## Point defects in crystals that contain zinc: distance to the site's neighbours and maximum gap near the Fermi level

We calculated the distance to the site's neighbours and maximum gap near the Fermi level for 7 point defects in crystals that contain zinc with PBEsol in VASP 6.6.1, and the results are listed below.

| crystal | crystal structure | defect | mean distance to neighbours (Å) | max. gap near the Fermi level (eV) |
|---|---|---|---|---|
| HfZnAl4N6 | Cm | 5.56% O | 2.13 | 3.0 |
| Mg4ZnO5 | R-3m | Al-doped, cell of 40 atoms | 1.97 | 2.9 |
| ZnWO4 | P2/c | Al-doped, cell of 24 atoms | 1.95 | 2.9 |
| ZnS | P6_3mc | 4.17% F | 2.23 | 1.3 |
| MgZn3O4 | P3m1 | 5.56% Ag | 2.21 | 0.8 |
| Zn8Se3S5 | P3m1 | 12.5% Cu | 2.34 | 0.7 |
| MgZnO2 | P3m1 | 16.7% Cl | 2.59 | 0.7 |

- The largest distance to the site's neighbours belongs to MgZnO2 with 16.7% Cl (2.59 Å), and the smallest to Al-doped ZnWO4 (1.95 Å).
- There is a tendency here: a larger distance to the site's neighbours usually goes along with a smaller maximum gap near the Fermi level.
- HfZnAl4N6 with 5.56% O and Al-doped ZnWO4 go against this. With 2.13 Å, HfZnAl4N6 with 5.56% O has the larger distance to the site's neighbours (for Al-doped ZnWO4 it is 1.95 Å), but the maximum gap near the Fermi level of HfZnAl4N6 with 5.56% O, 3.0 eV, is larger than that of Al-doped ZnWO4, 2.9 eV.